Crystals that contain lead, calculated band gaps

This page collects calculated band gaps for 12 crystals that contain lead. The calculations used GLLB-SC in GPAW. Before these calculations, all structures had been relaxed with PBEsol. Note on the mass column: these values come from the formulas, not from the calculations. Whether each of these crystals can be made is an open question here. These calculations do not answer it. Some have never been made.

| crystal | band gap (eV) | mean atomic mass (u) |
|---|---|---|
| PbCl2 (Pnma) | 6.227 | 93 |
| CaHf2PbO6 (P4/mmm) | 5.714 | 70 |
| PbBr2 (Pnma) | 5.331 | 122 |
| ZrSnPb2O6 (P4mm) | 4.499 | 72 |
| HfTiPb2O6 (R3m) | 4.314 | 74 |
| HfTiPb2O6 (Pmm2) | 3.960 | 74 |
| SnPbO3 (Imma) | 3.163 | 75 |
| Cs2PbSe3 (C2/m) | 1.965 | 118 |
| Pb3Te2Se (C2/m) | 1.117 | 159 |
| GePb2Te2S (P3m1) | 0.951 | 129 |
| Pb3SeS2 (I4/mmm) | 0.825 | 127 |
| Pb3TeSeS (I4mm) | 0.781 | 143 |

The band gap ranges from 0.781 eV for Pb3TeSeS to 6.227 eV for PbCl2. In this table, the mean atomic mass tends to drop as the band gap rises. The tendency does not hold for PbCl2 compared with ZrSnPb2O6. PbCl2 has the larger band gap, 6.227 eV against 4.499 eV. Its mean atomic mass of 93 u is still higher than the 72 u of ZrSnPb2O6. The mean band gap is 0.852 eV for the 3 crystals that contain sulfur. It is 4.032 eV for all other entries.